Point defects in crystals that contain nickel: maximum atomic spin moment, density of states near the Fermi level and change in volume per atom

For 8 point defects in crystals that contain nickel, the table gives the maximum atomic spin moment, density of states near the Fermi level and change in volume per atom as calculated with LDA in VASP 6.6.1.

| crystal | crystal structure | defect | max. spin moment of an atom (μB) | DOS within 0.4 eV of the Fermi level (states/eV per atom) | change in volume (%) |
|---|---|---|---|---|---|
| Ni | fcc | 6.25% Zn | 0.497 | 1.507 | 1.1 |
| NiPd | R-3m | 6.25% Al | 0.749 | 1.418 | 0.6 |
| Fe2CoNi | P4/mmm | 12.5% Li | 2.525 | 1.181 | -0.1 |
| HfMnCoNi | F-43m | 25% Fe | 2.908 | 0.912 | -0.1 |
| MnNiP | P-62m | C-doped, cell of 27 atoms | 2.303 | 0.778 | -2.5 |
| In2CoNi | P4/mmm | 25% Al | 0.000 | 0.645 | 4.2 |
| Al4NiIr2Ru | R-3m | 25% Fe | 2.775 | 0.592 | -0.9 |
| Fe2CoNiB4 | Pm | 12.5% Al | 0.610 | 0.570 | 6.9 |

Maximum atomic spin moment and change in volume per atom mostly run opposite: a larger maximum atomic spin moment usually comes with a smaller change in volume per atom. HfMnCoNi with 25% Fe goes against this: its maximum atomic spin moment is larger than that of C-doped MnNiP (2.908 μB against 2.303 μB), yet its change in volume per atom is larger (-0.1 % against -2.5 %). HfMnCoNi with 25% Fe tops the table in maximum atomic spin moment with 2.908 μB, while In2CoNi with 25% Al is at the bottom with 0.000 μB.